# Calculated change in volume per atom and distance to the site's neighbours of point defects in crystals that contain cadmium

This table gives change in volume per atom and distance to the site's neighbours for 11 point defects in crystals that contain cadmium, all values calculated with PET-MAD-S 1.6 in UPET 0.3.1.

```json
[
  {"crystal": "CdSnO3", "crystal structure": "Pnma", "defect": "25% Bi", "change in volume (%)": 3.4, "mean distance to neighbours (Å)": 2.1799},
  {"crystal": "Cd5HgO6", "crystal structure": "C2/m", "defect": "Zn-doped, cell of 36 atoms", "change in volume (%)": -1.3, "mean distance to neighbours (Å)": 2.2247},
  {"crystal": "Zn4CdSe5", "crystal structure": "R3m", "defect": "6.67% As", "change in volume (%)": 0.1, "mean distance to neighbours (Å)": 2.3845},
  {"crystal": "ZnCdTe2", "crystal structure": "P3m1", "defect": "P-doped, cell of 36 atoms", "change in volume (%)": -1.9, "mean distance to neighbours (Å)": 2.4838},
  {"crystal": "CdAs2", "crystal structure": "I4_122", "defect": "Al-doped, cell of 24 atoms", "change in volume (%)": -2.0, "mean distance to neighbours (Å)": 2.5844},
  {"crystal": "CdHgS2", "crystal structure": "Cm", "defect": "25% Bi", "change in volume (%)": 1.7, "mean distance to neighbours (Å)": 2.7205},
  {"crystal": "CdSe", "crystal structure": "wurtzite", "defect": "12.5% Sb", "change in volume (%)": 2.8, "mean distance to neighbours (Å)": 2.7337},
  {"crystal": "CdZnS2", "crystal structure": "P3m1", "defect": "12.5% I", "change in volume (%)": 6.8, "mean distance to neighbours (Å)": 2.8361},
  {"crystal": "Cd2SeS", "crystal structure": "R-3m", "defect": "25% Cl", "change in volume (%)": 1.1, "mean distance to neighbours (Å)": 2.8546},
  {"crystal": "CdPb4SeS4", "crystal structure": "Cm", "defect": "25% P", "change in volume (%)": -1.5, "mean distance to neighbours (Å)": 2.8608},
  {"crystal": "Cd3SeS2", "crystal structure": "P3m1", "defect": "Br-doped, cell of 36 atoms", "change in volume (%)": 0.9, "mean distance to neighbours (Å)": 2.9043}
]
```

The largest change in volume per atom, 6.8 %, belongs to CdZnS2 with 12.5% I, the smallest, -2.0 %, to Al-doped CdAs2. The table shows no clear relation between change in volume per atom and distance to the site's neighbours.